### Calculated values: Poisson's ratio, Fermi velocity and band gap of crystals of three elements

Calculation setup: LDA, code GPAW. The table gives Poisson's ratio, Fermi velocity and band gap for 20 crystals of three elements.

```
crystal,structure,Poisson's ratio,mean Fermi velocity (×10⁵ m/s),band gap (eV)
TiZnCu2,Heusler,0.33,4.53,0.000
MnCrAl2,Heusler,0.30,3.27,0.000
Al2CoIr,P4/mmm,0.27,3.52,0.000
Ru2SiGe,Heusler,0.33,8.67,0.000
Li2InAg,F-43m,0.32,10.56,0.000
HfZnCu2,Heusler,0.36,6.22,0.000
ZnGaAu,half-Heusler,0.45,12.36,0.000
LiAuSn2,P-3m1,0.32,10.07,0.000
MgNi2Sb,Heusler,0.34,6.64,0.000
Li2AuPd,Heusler,0.37,10.81,0.000
HfAlCu2,Heusler,0.34,7.73,0.000
Zn2AgAu,Heusler,0.41,14.47,0.000
Li2GaAu,F-43m,0.31,10.62,0.000
MgZnCu2,Heusler,0.34,12.43,0.000
Li2AgAu,Heusler,0.39,9.99,0.000
TiTaC2,P4/mmm,0.20,6.86,0.000
ZrVC2,P4/mmm,0.22,4.10,0.000
MgZnAg2,Heusler,0.37,13.54,0.000
LuZnSn,half-Heusler,0.32,6.63,0.000
ScAlCu2,Heusler,0.31,5.67,0.000
```

Poisson's ratio tends to follow Fermi velocity: the entries with a higher Fermi velocity mostly show a higher Poisson's ratio. Compare Li2GaAu with HfZnCu2: Fermi velocity 10.62 ×10⁵ m/s against 6.22 ×10⁵ m/s, so Li2GaAu has the higher Fermi velocity. Its Poisson's ratio, 0.31, is still lower than the 0.36 of HfZnCu2. A further exception is Li2InAg against MgNi2Sb. Li2InAg has 10.56 ×10⁵ m/s for Fermi velocity and MgNi2Sb has 6.64 ×10⁵ m/s, so Li2InAg has the higher Fermi velocity, while the Poisson's ratio of Li2InAg (0.32) is lower than that of MgNi2Sb (0.34). Mean Poisson's ratio: 0.38 for the 6 crystals that contain gold, 0.31 for the remaining ones.